Listed below are the electron affinity, minimum direct gap and ionisation energy of 15 films that contain aluminium, as calculated with WC in SIESTA. The geometries used here had been obtained beforehand by relaxation with PBEsol.

```
crystal,crystal structure,film,electron affinity (eV),minimum direct gap (eV),ionisation energy (eV)
AlCuO2(11-20),P6_3/mmc,5.7 Å,3.363,1.671,5.02
ScAlN2(11-20),P3m1,6.7 Å,1.794,2.442,4.23
AlGa2P2N(11-20),P3m1,5.5 Å,4.684,0.582,5.18
AlGa2Sb2As(010),Imm2,8.5 Å,3.913,0.860,4.59
AlGaSbAs(11-20),P3m1,6.3 Å,4.464,0.862,4.95
GaAlAs2(11-20),P3m1,8.0 Å,3.825,1.688,5.29
Al2O3(0001),R-3c,6.5 Å,1.959,5.288,7.23
Sc3Al2N5(010),Immm,4.4 Å,2.562,1.139,3.70
Al5As3P2(100),I-4m2,7.9 Å,4.246,1.571,5.35
Al5GaN6(10-10),P31m,14.1 Å,2.834,3.040,5.87
AlGa4AsP4(11-20),R3m,7.8 Å,4.155,1.541,5.28
AlAs(110),zinc blende,6.0 Å,5.057,0.491,5.28
AlB2N3(100),I-4m2,8.1 Å,3.954,1.492,5.45
Al4C3(11-20),R-3m,8.3 Å,3.788,1.151,4.72
Al3Ga2InAs6(010),Cm,18.3 Å,4.167,1.143,5.05
```

Crystals with a larger minimum direct gap tend to have a smaller electron affinity. One deviation is seen for Al5As3P2(100) compared with Sc3Al2N5(010): the minimum direct gap is larger for Al5As3P2(100) (1.571 eV) than for Sc3Al2N5(010) (1.139 eV), whereas the electron affinity of Al5As3P2(100) (4.246 eV) is larger than that of Sc3Al2N5(010) (2.562 eV). The largest minimum direct gap in the table is found for Al2O3(0001) (5.288 eV), and the smallest minimum direct gap for AlAs(110) (0.491 eV). Despite almost equal minimum direct gaps, 1.139 eV for Sc3Al2N5(010) and 1.143 eV for Al3Ga2InAs6(010), the two differ markedly in electron affinity: 2.562 eV against 4.167 eV.